Below are the band gap and electronic permittivity of 9 crystals that contain oxygen. None of these numbers are measured. They come from LDA calculations done in Quantum ESPRESSO. The atomic positions and cell shapes were taken from a prior PBEsol relaxation. Keep in mind that the average atomic mass is simply worked out from the formula and involves no calculation of the crystal.

```
crystal          band gap (eV)  mean atomic mass (u)  electronic relative permittivity
CaO2 (I4/mmm)            2.838                 24.03                              3.51
Li3ClO (Pm-3m)           4.650                 14.45                              3.25
SiO2 (I4_1/amd)          6.076                 20.03                              3.26
La2O3 (P6/mmm)           1.317                 65.16                              3.71
KNbO3 (Amm2)             1.908                 36.00                              5.57
PbTiO3 (P4mm)            1.653                 60.61                              7.17
ZrO2 (P4_2/mnm)          3.540                 41.07                              5.14
LaCuSO (P4/nmm)          1.551                 62.63                              7.69
SiGeO4 (Cmmm)            3.044                 27.45                              3.90
```

- SiO2 has the largest band gap, at 6.076 eV, while La2O3 has the smallest, at 1.317 eV.
- On the whole, the mean atomic mass goes down as the band gap goes up: where the band gap is larger, the mean atomic mass is usually lower.
- An example that does not fit is ZrO2 against CaO2: 3.540 eV against 2.838 eV in band gap, but 41.07 u against 24.03 u in mean atomic mass, so the mean atomic mass of ZrO2 is higher.